Computed formation energy, mean nearest-neighbour distance and density for a set of crystals of space group I4mm that contain phosphorus

The following table reports calculated formation energy, mean nearest-neighbour distance and density for 11 crystals of space group I4mm that contain phosphorus. The calculations were made with MACE-MPA-0, and MACE was used throughout.

| crystal | formation energy (eV/atom) | mean nearest-neighbour distance (Å) | density (g/cm³) |
|---|---|---|---|
| BaFe2AsP | -0.6713 | 2.4531 | 6.3 |
| CaFe2AsP | -0.6935 | 2.3846 | 5.6 |
| SrPBr | -0.8819 | 2.6764 | 3.5 |
| Sr4Bi3Sb4P | -0.4958 | 2.9335 | 5.9 |
| Sr4BiSb4P3 | -0.6165 | 2.7353 | 5.0 |
| Ba4BiPO | -1.4588 | 2.8904 | 5.4 |
| Ca4AsPO | -1.7315 | 2.5668 | 2.9 |
| Ba4BiPS | -1.0691 | 3.1002 | 4.7 |
| SrPI | -0.7927 | 2.7270 | 4.1 |
| Ca4SbPO | -1.6923 | 2.5906 | 3.2 |
| SrPCl | -0.9482 | 2.5547 | 2.9 |

Crystals with a higher density tend, on the whole, to have a higher formation energy as well. An exception is found in Ba4BiPO and SrPBr. The density of Ba4BiPO is higher (5.4 g/cm³ against 3.5 g/cm³), but its formation energy, at -1.4588 eV/atom, is lower than that of SrPBr, at -0.8819 eV/atom. An additional case of this kind is given by CaFe2AsP and Sr4BiSb4P3, for which the higher density belongs to CaFe2AsP (5.6 g/cm³, compared with 5.0 g/cm³ for Sr4BiSb4P3), whereas the formation energy of CaFe2AsP is lower (-0.6935 eV/atom, compared with -0.6165 eV/atom). A mean density of 5.5 g/cm³ is found for the 3 crystals that contain barium, and one of 4.1 g/cm³ for all other crystals in the table.